# Computed net spin moment per atom outside the frozen 4f shells, volume per atom and formation energy, crystals that contain manganese

Entries: 9 crystals that contain manganese. Columns: net spin moment per atom outside the frozen 4f shells, volume per atom and formation energy, as calculated with PBE in VASP 6.6.1. Only the mean atomic mass is not computed here. It is derived from the formula.

```
crystal             net moment per atom, without frozen 4f (μB)  mean atomic mass (u)  volume per atom (Å³)  formation energy (eV/atom)
Er2Mn3Ge5 (Ibam)                                            0.1                  86.2                  16.7                       -0.42
Pr2MnPd7P3 (I-4m2)                                          0.3                  90.4                  17.6                       -0.84
ErMn4Fe2Sn6 (Cmm2)                                          1.0                  93.2                  17.7                       -0.11
Tm2Mn2SiGe3 (Immm)                                          0.6                  86.7                  18.1                       -0.40
TmMn3Cd2 (P6/mmm)                                           0.7                  93.1                  18.9                        0.16
HoMnGe (Pnma)                                               0.0                  97.5                  19.1                       -0.53
Er2MnGe3 (Fddd)                                             0.0                 101.2                  20.0                       -0.51
Ho5Mn3Ga2 (I2_13)                                           0.7                 112.9                  22.1                       -0.08
BaPr2MnS5 (I4/mcm)                                          0.0                  70.5                  24.1                       -2.05
```

The formation energy spans -2.05 eV/atom (BaPr2MnS5) to 0.16 eV/atom (TmMn3Cd2). In most cases a larger net spin moment per atom outside the frozen 4f shells comes with a higher formation energy. The comparison between Pr2MnPd7P3 and Er2MnGe3 breaks the pattern. The net spin moment per atom outside the frozen 4f shells is 0.3 μB for Pr2MnPd7P3 and 0.0 μB for Er2MnGe3, but the formation energy of Pr2MnPd7P3, -0.84 eV/atom, is lower than the -0.51 eV/atom found for Er2MnGe3.